The table below lists the electron affinity, minimum direct gap and ionisation energy of 6 films with (11-20) faces, all calculated with HSE06@PBE in GPAW 26.7.0. Before these calculations, the structures were relaxed with PBE, which is a different method from the one used for the values here.

```
crystal	crystal structure	film	electron affinity (eV)	minimum direct gap (eV)	ionisation energy (eV)
BN(11-20)	wurtzite	12.8 Å	2.1	5.8	7.55
LaYO3(11-20)	P3m1	7.6 Å	1.1	4.5	5.37
Ca3Se2S(11-20)	P-6m2	4.1 Å	2.4	3.5	5.95
MgZnCdO3(11-20)	P3m1	10.1 Å	4.3	2.5	6.79
MgHg2SeS2(11-20)	P3m1	6.4 Å	4.2	2.1	6.38
Al2GaSb3(11-20)	P3m1	8.8 Å	3.8	1.7	5.06
```

The minimum direct gap is largest for BN(11-20) (5.8 eV) and smallest for Al2GaSb3(11-20) (1.7 eV). On the whole, the electron affinity goes down as the minimum direct gap goes up: where the minimum direct gap is larger, the electron affinity is mostly smaller. The tendency does not hold for MgZnCdO3(11-20) and Al2GaSb3(11-20). Although MgZnCdO3(11-20) has a larger minimum direct gap (2.5 eV against 1.7 eV), its electron affinity (4.3 eV) is larger than that of Al2GaSb3(11-20) (3.8 eV).